PBE calculations in CP2K supplied the volume per atom, effective electron mass, band gap and effective hole mass of the 9 crystals that contain lead in the following table.

| crystal | structure | volume per atom (Å³) | electron mass (mₑ) | band gap (eV) | hole mass (mₑ) |
|---|---|---|---|---|---|
| Mg2PbSe2S | P-3m1 | 23.25 | 0.295 | 1.078 | 0.38 |
| PbAsO3 | Fm-3m | 13.09 | 0.232 | 0.330 | 0.91 |
| Si2GePbO8 | P3 | 18.75 | 0.857 | 1.703 | 2.74 |
| Rb2SnPbBr6 | P4/mmm | 42.00 | 0.177 | 1.043 | 0.11 |
| TiPbSO2 | P4mm | 17.35 | 0.891 | 1.015 | 0.50 |
| CsPbCl3 | cubic perovskite | 38.25 | 0.277 | 2.140 | 0.21 |
| Li2Ta2PbO7 | I4/mmm | 12.19 | 0.463 | 2.237 | 0.99 |
| Cs2Pb2Br3Cl3 | P-4m2 | 41.24 | 0.244 | 1.884 | 0.19 |
| PbZrO3 | I4/m | 17.91 | 0.418 | 2.418 | 1.20 |

Of the crystals in the table, Rb2SnPbBr6 has the largest volume per atom, at 42.00 Å³, and Li2Ta2PbO7 the smallest, at 12.19 Å³. The volume per atom and the effective hole mass broadly run against each other: crystals whose volume per atom is larger mostly have a smaller effective hole mass. An exception is Si2GePbO8: its volume per atom is larger than that of PbAsO3 (18.75 Å³ against 13.09 Å³), yet its effective hole mass is larger (2.74 mₑ against 0.91 mₑ). Averaged over the 5 crystals that contain oxygen, the volume per atom is 15.86 Å³, against 36.19 Å³ for the others.